### Gap between filled and empty levels and maximum atomic spin moment of point defects in crystals that contain oxygen

The table holds 10 point defects in crystals that contain oxygen. It lists their gap between filled and empty levels and maximum atomic spin moment. The unnamed code was used to compute these with HSE06. A separate relaxation with r2SCAN gave the crystal structures.

```json
[
  {"crystal": "CaV2O5", "crystal structure": "Pmmn", "defect": "Fe-doped, cell of 32 atoms", "gap between filled and empty levels (eV)": 1.74, "max. spin moment of an atom (μB)": 3.866},
  {"crystal": "CoMoTeO6", "crystal structure": "–", "defect": "Co vacancy, sheet, cell of 35 atoms", "gap between filled and empty levels (eV)": 1.44, "max. spin moment of an atom (μB)": 3.147},
  {"crystal": "MgMoO4", "crystal structure": "C2/m", "defect": "Cu-doped, cell of 24 atoms", "gap between filled and empty levels (eV)": 3.52, "max. spin moment of an atom (μB)": 0.804},
  {"crystal": "CrPb2O5", "crystal structure": "C2/m", "defect": "O vacancy (site 3 of 4), cell of 31 atoms", "gap between filled and empty levels (eV)": 2.08, "max. spin moment of an atom (μB)": 0.775},
  {"crystal": "PbO2", "crystal structure": "Pbcn", "defect": "Ga-doped, cell of 24 atoms", "gap between filled and empty levels (eV)": 0.55, "max. spin moment of an atom (μB)": 0.501},
  {"crystal": "SnO2", "crystal structure": "rutile", "defect": "6.25% As", "gap between filled and empty levels (eV)": 0.91, "max. spin moment of an atom (μB)": 0.454},
  {"crystal": "SiO2", "crystal structure": "Ibam", "defect": "Ag-doped, cell of 54 atoms", "gap between filled and empty levels (eV)": 1.34, "max. spin moment of an atom (μB)": 0.197},
  {"crystal": "Ba4Zr3O10", "crystal structure": "I4/mmm", "defect": "Na-doped, cell of 34 atoms", "gap between filled and empty levels (eV)": 0.00, "max. spin moment of an atom (μB)": 0.162},
  {"crystal": "CdSnO3", "crystal structure": "R-3", "defect": "In-doped, cell of 40 atoms", "gap between filled and empty levels (eV)": 0.00, "max. spin moment of an atom (μB)": 0.128},
  {"crystal": "Sn2O3", "crystal structure": "–", "defect": "Bi-doped, sheet, cell of 30 atoms", "gap between filled and empty levels (eV)": 0.43, "max. spin moment of an atom (μB)": 0.112}
]
```

The maximum atomic spin moment ranges from 0.112 μB to 3.866 μB. The low end is Bi-doped Sn2O3. The high end is Fe-doped CaV2O5. The gap between filled and empty levels mostly grows with the maximum atomic spin moment. A few crystals may break this pattern. Fe-doped CaV2O5 and Cu-doped MgMoO4 go against this tendency. Fe-doped CaV2O5 has the larger maximum atomic spin moment, 3.866 μB against 0.804 μB. Yet its gap between filled and empty levels is smaller, 1.74 eV against 3.52 eV. The Co vacancy in CoMoTeO6 and the O vacancy in CrPb2O5 likewise go against the tendency. The maximum atomic spin moment of the Co vacancy in CoMoTeO6 (3.147 μB) is larger than that of the O vacancy in CrPb2O5 (0.775 μB). Even so, the gap between filled and empty levels of the Co vacancy in CoMoTeO6 (1.44 eV) is smaller than that of the O vacancy in CrPb2O5 (2.08 eV).